# Calculated effective electron mass and minimum direct gap of crystals of space group Ima2

For 12 crystals of space group Ima2, the table gives the effective electron mass and minimum direct gap. These are calculated values, obtained with r2SCAN in VASP. We include the mean atomic mass for reference. It comes from the chemical formula, not from the calculations.

\begin{tabular}{lrrr}
\hline
crystal & electron mass (mₑ) & mean atomic mass (u) & minimum direct gap (eV) \\
\hline
SnSiO4 & 0.721 & 35.1 & 3.18 \\
TeSeO4 & 0.507 & 45.1 & 3.47 \\
YInTeSe & 0.500 & 102.6 & 0.81 \\
PtSnSeS3 & 0.443 & 81.5 & 1.00 \\
In2Pb2O5 & 0.442 & 80.4 & 1.67 \\
GeSnSeS3 & 0.405 & 61.1 & 0.50 \\
CdSnTeSe & 0.344 & 109.4 & 0.52 \\
Sr2In2O5 & 0.319 & 53.9 & 1.45 \\
In2TeO & 0.308 & 93.3 & 1.13 \\
MgSnTeSe & 0.274 & 87.4 & 0.53 \\
GeSnN2 & 0.267 & 54.8 & 1.77 \\
CdZnS2 & 0.173 & 60.5 & 1.90 \\
\hline
\end{tabular}

The minimum direct gap is largest for TeSeO4, at 3.47 eV, and smallest for GeSnSeS3, at 0.50 eV. In most of the table, the minimum direct gap falls as the mean atomic mass rises, so that a higher mean atomic mass tends to come with a smaller minimum direct gap. In2TeO and GeSnSeS3 go against this. Although In2TeO has the higher mean atomic mass of the two (93.3 u and 61.1 u), its minimum direct gap of 1.13 eV is larger than the 0.50 eV of GeSnSeS3. Take GeSnSeS3 and CdZnS2: their mean atomic masses (61.1 u and 60.5 u) are close, while their minimum direct gaps (0.50 eV and 1.90 eV) are clearly apart. The mean minimum direct gap is 2.18 eV for the 5 crystals that contain oxygen and 1.00 eV for all the others.